What you see in the table are the lattice parameter a and formation energy of 12 crystals of space group Pa-3, calculated with PBE+D3(BJ) using VASP. We didn't compute the mean atomic mass. It is set by the formula of each crystal.

| crystal | a (Å) | formation energy (eV/atom) | mean atomic mass (u) |
|---|---|---|---|
| RhSe2 | 6.0140 | −0.4457 | 87 |
| TaS2 | 6.0211 | −0.7479 | 82 |
| GeS2 | 5.9657 | −0.0946 | 46 |
| TaTe2 | 6.7947 | 0.0737 | 145 |
| RuS2 | 5.5933 | −0.7620 | 55 |
| CuS2 | 5.7282 | −0.2451 | 43 |
| IrTe2 | 6.4661 | −0.2579 | 149 |
| SnSe2 | 6.6924 | −0.1686 | 92 |
| PdS2 | 5.8738 | −0.3553 | 57 |
| PtS2 | 5.8318 | −0.2446 | 86 |
| AsP2 | 6.0371 | 0.1504 | 46 |
| SnS2 | 6.3143 | −0.3241 | 61 |

If you sort by lattice parameter a, the mean atomic mass tends to climb along with it. It is a tendency, not a strict rule. One pair that breaks the pattern is AsP2 and PtS2. The lattice parameter a of AsP2 is 6.0371 Å and that of PtS2 is 5.8318 Å, yet the mean atomic mass of AsP2, 46 u, is lower than the 86 u of PtS2. The same thing happens with SnS2 and RhSe2. SnS2 has a larger lattice parameter a than RhSe2 (6.3143 Å versus 6.0140 Å), and still its mean atomic mass is lower, 61 u compared with 87 u.